**Computed mean nearest-neighbour distance, formation energy and density for crystals of two elements**

In this section I turn to 6 crystals of two elements. Their mean nearest-neighbour distance, formation energy and density, as listed below, come from calculations with PET-OMat-S that I carried out in UPET. The mean atomic mass in the table is not a result of the calculations. It follows directly from the chemical formula.

```
crystal	mean nearest-neighbour distance (Å)	formation energy (eV/atom)	density (g/cm³)	mean atomic mass (u)
NbS (WC type)	2.538	-0.892	6.55	62.5
LaH3 (Fm-3m)	2.412	-0.611	5.46	35.5
TiCr2 (P6_3/mmc)	2.529	-0.093	6.28	50.6
Cu3Pt (P4/mmm)	2.533	-0.087	12.52	96.4
InSb (Immm)	3.046	-0.002	6.97	118.3
BiAs (R3m)	2.852	0.000	8.16	142.0
```

The formation energy ranges from -0.892 eV/atom for NbS to 0.000 eV/atom for BiAs. On the whole, crystals with a higher formation energy also have a higher mean atomic mass, although the rule is not without exceptions. A counterexample: LaH3 (formation energy -0.611 eV/atom, mean atomic mass 35.5 u) and NbS (formation energy -0.892 eV/atom, mean atomic mass 62.5 u). The formation energy of LaH3 is higher, yet its mean atomic mass is lower.